# Worked example: density of states near the Fermi level and change in volume per atom of point defects in crystals that contain vanadium

We start from a table of 7 point defects in crystals that contain vanadium. For each one it gives the density of states near the Fermi level and change in volume per atom, as calculated with r2SCAN in the unnamed code.

```
crystal  crystal structure                      defect  DOS within 0.4 eV of the Fermi level (states/eV per atom)  change in volume (%)
V                      bcc                    12.5% Ti                                                       1.67                   3.2
VB2                 P6/mmm  Ta-doped, cell of 24 atoms                                                       0.38                   2.6
VCrO3                  R3c  Cd-doped, cell of 40 atoms                                                       0.24                   1.7
V3Si                 Pm-3n  Nb-doped, cell of 32 atoms                                                       1.14                   1.2
V3Ni                 Pm-3n  Mo-doped, cell of 32 atoms                                                       1.28                   0.7
VIr3            Cu3Au type   W-doped, cell of 32 atoms                                                       0.59                   0.6
VIr                 P4/mmm  Mo-doped, cell of 32 atoms                                                       0.96                   0.6
```

The change in volume per atom does not follow the density of states near the Fermi level in any clear way for these crystals.